**Point defects in crystals that contain zinc: gap between filled and empty levels, defect formation energy and maximum shift of a host atom**

This page collects calculated values of gap between filled and empty levels, defect formation energy and maximum shift of a host atom for 8 point defects in crystals that contain zinc. All calculations were carried out in SIESTA with PBEsol.

| crystal | crystal structure | defect | gap between filled and empty levels (eV) | defect formation energy (eV) | max. shift of a host atom (Å) |
|---|---|---|---|---|---|
| MgZnHgTe3 | P3m1 | Mg-on-Zn antisite, cell of 24 atoms | 0.662 | -1.12 | 0.13 |
| ZnCdHgS3 | P3m1 | Hg-on-Zn antisite, +2% biaxial strain in the (0001) plane, cell of 24 atoms | 0.480 | 0.52 | 0.15 |
| ZnS | wurtzite | F interstitial, cell of 37 atoms | 0.000 | -1.22 | 0.20 |
| ZnHgSe2 | P3m1 | Zn vacancy (site 3 of 3), cell of 35 atoms | 0.000 | 2.91 | 0.22 |
| ZnBeSe2 | P3m1 | Zn vacancy, cell of 35 atoms | 0.000 | 2.60 | 0.28 |
| ZnHg3Se2S2 | Pmm2 | Zn vacancy, cell of 31 atoms | 0.000 | 2.90 | 0.35 |
| InGaZnO4 | R3m | Zn interstitial, cell of 29 atoms | 0.000 | 3.49 | 0.78 |
| ZnCdO2 | R3m | Zn interstitial, cell of 29 atoms | 0.000 | 1.02 | 1.89 |

There is a general tendency for the gap between filled and empty levels to decrease as the maximum shift of a host atom increases, with some departures from it. The maximum shifts of a host atom range from 0.13 Å for the Mg-on-Zn antisite in MgZnHgTe3 to 1.89 Å for the Zn interstitial in ZnCdO2. Each defect is neutral, and its energy is stated for atoms exchanged with the pure elements.